## Table of elemental crystals with heat capacity at 300 K, density of states near the Fermi level and Grüneisen parameter

I computed heat capacity at 300 K, density of states near the Fermi level and Grüneisen parameter for 7 elemental crystals with PBEsol, using VASP 6.6.1. The results are in the table.

| crystal | structure | isobaric heat capacity at 300 K (J/(K·mol of atoms)) | DOS within 0.2 eV of the Fermi level (states/eV per atom) | Grüneisen parameter at 300 K |
|---|---|---|---|---|
| Ga | Cmce | 24.8 | 0.21 | 1.654 |
| In | Cmce | 25.5 | 0.25 | 1.683 |
| As | R-3m | 24.0 | 0.42 | 0.951 |
| Ir | R-3m | 25.0 | 1.06 | 2.507 |
| Rh | R-3m | 24.9 | 1.49 | 2.284 |
| Pt | P6_3/mmc | 25.9 | 1.75 | 2.717 |
| Pt | fcc | 25.8 | 1.80 | 2.576 |

A larger Grüneisen parameter tends to go with a higher heat capacity at 300 K, though not in every case. Ir and In go against this. Ir has the larger Grüneisen parameter (2.507 against 1.683), yet its heat capacity at 300 K is lower: 25.0 J/(K·mol of atoms) against 25.5 J/(K·mol of atoms). The Grüneisen parameter ranges from 0.951 for As to 2.717 for Pt (P6_3/mmc).